This table lists the volume per atom and lattice parameter b of 12 crystals of space group P2/m that contain germanium. All values were calculated with LDA in CP2K 2026.2.

```
crystal	volume per atom (Å³)	b (Å)
Ti4Si3Ge	14.22	3.57
Ge3SeS2	19.36	3.80
LaYGeI2	32.91	4.26
Ge2Sn4Te3Se3	26.52	4.21
GeSnSe4	22.91	3.70
GePb3	26.55	4.85
GeSn3Te8	29.02	4.26
GeSnS4	19.98	3.51
Si5Ge	19.90	3.84
GeSn3	30.14	4.41
GeSnSb8Te14	30.64	4.28
Si3Ge	20.07	3.85
```

The lattice parameter b ranges from 3.51 Å for GeSnS4 to 4.85 Å for GePb3. As a rule, the lattice parameter b is larger where the volume per atom is larger. This is a tendency, not a strict law. LaYGeI2 and GePb3 are an example where the tendency fails: the volume per atom of LaYGeI2 is larger (32.91 Å³ against 26.55 Å³), and still its lattice parameter b, 4.26 Å, is smaller than the 4.85 Å found for GePb3. Likewise, the volume per atom of GeSnSe4 (22.91 Å³) is larger than the volume per atom of Si5Ge (19.90 Å³), whereas the lattice parameter b of GeSnSe4 (3.70 Å) is smaller than that of Si5Ge (3.84 Å). Averaging the lattice parameter b over the 3 crystals that contain silicon gives 3.75 Å. The same average over the other crystals gives 4.14 Å.